## A survey of mean nearest-neighbour distance, minimum optical phonon frequency and shear modulus in crystals that contain nickel

Below, 12 crystals that contain nickel are compared by their mean nearest-neighbour distance, minimum optical phonon frequency and shear modulus, each calculated with MACE-MPA-0 as implemented in MACE.

| crystal | mean nearest-neighbour distance (Å) | min. optical phonon at Γ (cm⁻¹) | shear modulus (GPa) |
|---|---|---|---|
| Mn2Co4NiPdO8 (C2/m) | 1.943 | −51.5 | 39.5 |
| Zn3Ni2Cu (P4/mmm) | 2.536 | 96.8 | 48.4 |
| Co2NiSn2S2 (C2/m) | 2.319 | 64.2 | 53.6 |
| Ni4Pd4Si5Ge3 (Pm) | 2.367 | 80.9 | 57.4 |
| Al2CoNi (P2/m) | 2.484 | 82.1 | 58.5 |
| Ni3PdSi4 (Amm2) | 2.366 | 112.9 | 62.2 |
| Co3Ni2Si10 (I4/mmm) | 2.322 | 96.3 | 67.6 |
| CoNi3Pd4 (R3m) | 2.579 | 46.5 | 71.6 |
| Al3NiPtRu (P4mm) | 2.563 | 83.6 | 76.4 |
| NiPt (P4/mmm) | 2.638 | 162.3 | 84.8 |
| Co2Ni (CdI2 type) | 2.465 | 113.4 | 105.4 |
| NiRu3 (Pmm2) | 2.612 | 110.4 | 145.6 |

Among these crystals, NiPt has the largest mean nearest-neighbour distance at 2.638 Å, while Mn2Co4NiPdO8 has the smallest at 1.943 Å. There is a general trend for the shear modulus to be higher where the mean nearest-neighbour distance is larger. Still, there are departures from the trend, such as Zn3Ni2Cu and Co3Ni2Si10. Here Zn3Ni2Cu has the larger mean nearest-neighbour distance, at 2.536 Å against 2.322 Å, while its shear modulus is lower, at 48.4 GPa against 67.6 GPa. We see a further exception when comparing CoNi3Pd4 with Co2Ni. The mean nearest-neighbour distance is larger for CoNi3Pd4 than for Co2Ni (2.579 Å and 2.465 Å), whereas the shear modulus of CoNi3Pd4, 71.6 GPa, is lower than the 105.4 GPa of Co2Ni. Negative values in the phonon frequencies should be read as imaginary frequencies. Where they appear, the structure is not stable in this form.